## The minimum optical phonon frequency, maximum zone-centre phonon frequency without LO shift, elastic constant C44 and density of crystals of space group I-4m2 that contain nitrogen

The table lists 13 crystals of space group I-4m2 that contain nitrogen. For each one it gives the minimum optical phonon frequency, maximum zone-centre phonon frequency without LO shift, elastic constant C44 and density. All values were calculated with PET-OMat-S in UPET.

```
crystal     min. optical phonon at Γ (cm⁻¹)  max. phonon at Γ, no LO shift (cm⁻¹)  C44 (GPa)  density (g/cm³)
Al3P2N                                127.4                                 525.1         72            2.589
Al3PN2                                197.2                                 618.4        102            2.886
ScAl2N3                               215.4                                 728.4         87            3.274
B3PN2                                 315.8                                 966.8        235            3.293
GaB2PN2                               216.9                                 881.0        173            4.272
Al3Ga2As4N                             62.3                                 463.6         56            4.392
Al2InAsN2                             122.7                                 529.3         72            4.704
Al2InSb2N                              30.2                                 368.1         20            5.145
YSc2InN4                              116.5                                 494.5        125            5.686
AlGa2In2N5                             89.8                                 678.0        111            5.904
Ti2Mo2CN                              117.1                                 724.7         62            6.802
Ti2W2CN                                79.4                                 770.7         61           10.642
Hf4CN2                                129.0                                 583.3        120           13.185
```

B3PN2 has the highest elastic constant C44 in the table, at 235 GPa. Al2InSb2N has the lowest, at 20 GPa. There is a clear trend. A higher minimum optical phonon frequency tends to come with a higher elastic constant C44. A few crystals may break it. Not every crystal fits. ScAl2N3 has a higher minimum optical phonon frequency than YSc2InN4, 215.4 cm⁻¹ against 116.5 cm⁻¹. Yet its elastic constant C44 is lower, 87 GPa against 125 GPa. 4 crystals in the table contain phosphorus. Their mean elastic constant C44 is 146 GPa. For the rest, it is 79 GPa.